**Crystals of space group P-4m2 and their calculated minimum direct gaps**

For 8 crystals of space group P-4m2, the minimum direct gaps given below were calculated at the PBE0 level using PySCF. Prior to these calculations, all structures were relaxed using PBE. The values of mean atomic mass derive from the composition, not from the calculations.

```
crystal  mean atomic mass (u)  minimum direct gap (eV)
GaAlN2                  31.18                     4.63
ScInN2                  46.95                     3.47
GaAlP2                  39.66                     3.17
Al2AsP                  39.96                     2.94
InAlN2                  42.45                     2.81
GaAlAs2                 61.64                     2.23
GaInP2                  61.62                     2.15
HgCdSe2                117.74                     0.92
```

As a rule, though not without exception, the crystals with a higher mean atomic mass show a smaller minimum direct gap. The tendency does not hold for ScInN2 compared with Al2AsP. Although the mean atomic mass of ScInN2 is higher, 46.95 u as opposed to 39.96 u, its minimum direct gap of 3.47 eV is larger than the 2.94 eV of Al2AsP.